For 7 crystals of space group P4_2/mnm, the volume per atom, median optical transition energy and reflectance at 589 nm were calculated with PBEsol using VASP and are given below.

| crystal | volume per atom (Å³) | median optical transition energy (eV) | reflectance at 589 nm (%) |
|---|---|---|---|
| BeO | 7.2 | 13.693 | 8 |
| LiO | 9.7 | 9.285 | 7 |
| NaO | 15.1 | 8.260 | 7 |
| BeS | 14.9 | 7.194 | 18 |
| Ta2ZnO6 | 11.5 | 6.255 | 20 |
| In3Os | 22.3 | 2.765 | 47 |
| In3Fe | 20.4 | 1.989 | 54 |

Crystals that contain oxygen, 4 in number, average 10 % in reflectance at 589 nm, while the rest average 40 %. Crystals with a higher median optical transition energy tend to have a lower reflectance at 589 nm. The trend does not hold for BeO and NaO. Although the median optical transition energy of BeO is higher (13.693 eV versus 8.260 eV), its reflectance at 589 nm, 8 %, is higher than that of NaO, 7 %.